For 12 point defects in crystals that contain zinc I ran r2SCAN+D3(BJ) calculations in the unnamed plane-wave code. The table shows the resulting defect formation energy, maximum gap near the Fermi level, outward shift of the neighbours and maximum shift of a host atom.

```
crystal	crystal structure	defect	defect formation energy (eV)	max. gap near the Fermi level (eV)	mean outward shift of neighbours (Å)	max. shift of a host atom (Å)
Zn3CdO4	P3m1	Zn-on-Cd antisite (site 2 of 2), cell of 48 atoms	-1.2	0.6	-0.2	0.24
Zn2SiGeAs4	I-4	Si-on-Ge antisite, cell of 40 atoms	-0.2	1.1	-0.1	0.06
Zn3CdHg3Te7	R3m	Hg-on-Zn antisite (site 3 of 3), cell of 42 atoms	0.6	0.4	0.2	0.15
ScZnInO4	R3m	In-on-Zn antisite, cell of 49 atoms	0.8	2.3	0.1	0.14
Mg2Zn3TeSe4	R3m	Te-on-Se antisite (site 4 of 4), cell of 40 atoms	1.1	1.2	0.1	0.15
ZnHg2Te3	C2	Hg vacancy, −2% biaxial strain in the (100) plane, cell of 23 atoms	1.3	0.6	-0.2	0.56
Zn4SeS3	Amm2	Se vacancy, cell of 47 atoms	3.7	2.6	-0.3	0.69
Zn7CdS8	P3m1	S vacancy (site 8 of 8), cell of 47 atoms	3.8	1.7	-0.3	0.85
Zn2SeS	P3m1	S vacancy, cell of 35 atoms	4.4	1.9	-0.3	0.76
MgZnCd2S4	P3m1	S vacancy (next to 1 Mg and 3 Zn), cell of 31 atoms	4.5	1.6	-0.1	0.75
MgZnO2	P3m1	O vacancy (next to 1 Mg and 3 Zn), cell of 35 atoms	4.7	2.6	-0.1	0.24
ZnCdC2O6	R-3	C vacancy, cell of 39 atoms	10.1	1.9	0.0	0.15
```

The S vacancy in Zn7CdS8 has the largest maximum shift of a host atom in the table at 0.85 Å, and the Si-on-Ge antisite in Zn2SiGeAs4 has the smallest maximum shift of a host atom at 0.06 Å. I see a tendency for a larger maximum shift of a host atom to come with a smaller outward shift of the neighbours, with a few entries that don't follow it. It doesn't hold for every pair. For the Hg-on-Zn antisite in Zn3CdHg3Te7 I get a maximum shift of a host atom of 0.15 Å and an outward shift of the neighbours of 0.2 Å, for the Si-on-Ge antisite in Zn2SiGeAs4 a maximum shift of a host atom of 0.06 Å and an outward shift of the neighbours of −0.1 Å, so the Hg-on-Zn antisite in Zn3CdHg3Te7 has the larger maximum shift of a host atom but its outward shift of the neighbours is larger. I get a mean maximum shift of a host atom of 0.76 Å for the 4 crystals that contain sulfur and 0.21 Å for all others. I treated the defects as neutral and took the pure elements as the reference for exchanged atoms.